For 13 crystals that contain tantalum, the table gives the mean nearest-neighbour distance and density. These are calculated values, obtained with r2SCAN in the unnamed plane-wave code.

| crystal | mean nearest-neighbour distance (Å) | density (g/cm³) |
|---|---|---|
| TaNbTe5Se3 (P1) | 2.764 | 6.9 |
| TaSi2SnC2 (P3m1) | 2.061 | 7.4 |
| Sr2HfTaO6 (P4/mmm) | 2.189 | 7.7 |
| Ta2Al5Ru (P4/mmm) | 2.711 | 8.0 |
| SrTaO3 (cubic perovskite) | 2.183 | 8.0 |
| TaWSi2 (P-6m2) | 2.548 | 11.4 |
| Ta3PtSi4 (Pm) | 2.467 | 11.6 |
| Ta3Ni4 (R-3) | 2.453 | 13.5 |
| Ta2CN (Imm2) | 2.236 | 14.5 |
| HfTaN2 (P-6m2) | 2.219 | 14.6 |
| Ta3Al2W3 (R32) | 2.606 | 14.6 |
| Ta3CN2 (R32) | 2.235 | 14.7 |
| Ta2Ru (I4/mmm) | 2.754 | 15.6 |

Of all the crystals in the table, TaNbTe5Se3 has the largest mean nearest-neighbour distance, 2.764 Å, and TaSi2SnC2 the smallest, 2.061 Å. In this table, the density and the mean nearest-neighbour distance show no clear relation to each other.

Whether all of these crystals can be made is not something these calculations reveal. Some exist only on paper.